## Band gap, surface energy, ionisation energy and electron affinity across films with (101) faces

The table below lists band gap, surface energy, ionisation energy and electron affinity for 6 films with (101) faces, all calculated with PBE in SIESTA.

| crystal | crystal structure | film | band gap (eV) | surface energy (J/m²) | ionisation energy (eV) | electron affinity (eV) |
|---|---|---|---|---|---|---|
| MgZnO2(101) | I4_1/amd | 7.7 Å | 1.6 | 1.4 | 5.27 | 3.677 |
| Bi2SeO2(101) | I4/mmm | 3.7 Å | 1.6 | 0.4 | 5.05 | 3.419 |
| ZrO2(101) | P4_2/nmc | 11.8 Å | 3.5 | 1.1 | 6.59 | 3.081 |
| Bi2SO2(101) | I4/mmm | 7.4 Å | 1.8 | 0.4 | 4.74 | 2.914 |
| BaZn2As2(101) | I4/mmm | 3.9 Å | 0.9 | 0.6 | 3.76 | 2.867 |
| Sc2BiBrO4(101) | P4/mmm | 10.8 Å | 2.7 | 0.5 | 5.51 | 2.804 |

The ionisation energy of ZrO2(101) is highest in the table at 6.59 eV, while that of BaZn2As2(101) is lowest at 3.76 eV. Ionisation energy and band gap tend to go up together here: where the ionisation energy is higher, the band gap is mostly larger as well. Compare MgZnO2(101) with Bi2SO2(101): ionisation energy is 5.27 eV and 4.74 eV, band gap is 1.6 eV and 1.8 eV. So MgZnO2(101) has the higher ionisation energy but the smaller band gap.